We begin with a table of 8 crystals of two elements. It shows the elastic constant C12, elastic constant C44 and Debye temperature of each crystal, calculated in SIESTA with vdW-DF-cx.

\begin{tabular}{lrrr}
\hline
crystal & C12 (GPa) & C44 (GPa) & elastic Debye temperature (K) \\
\hline
GeS2 (I-42d) & 2.77 & 32.2 & 267.16 \\
PbTe (rock salt) & 4.64 & 15.3 & 187.80 \\
LuS (rock salt) & 19.86 & 19.8 & 288.60 \\
MgTe (rock salt) & 23.05 & 30.8 & 294.19 \\
ZnS (P6\_3mc) & 63.03 & 17.6 & 301.51 \\
Rh2Sb (antifluorite) & 128.56 & 41.8 & 273.35 \\
HfIr3 (Cu3Au type) & 239.08 & 226.9 & 377.15 \\
TaIr3 (Cu3Au type) & 249.91 & 282.0 & 439.60 \\
\hline
\end{tabular}

The Debye temperature ranges from 187.80 K for PbTe to 439.60 K for TaIr3. There is a general tendency for the elastic constant C12 to be higher where the Debye temperature is higher. The tendency does not hold for every pair. Compare MgTe and Rh2Sb: MgTe has the higher Debye temperature (294.19 K against 273.35 K), while its elastic constant C12 is lower (23.05 GPa against 128.56 GPa).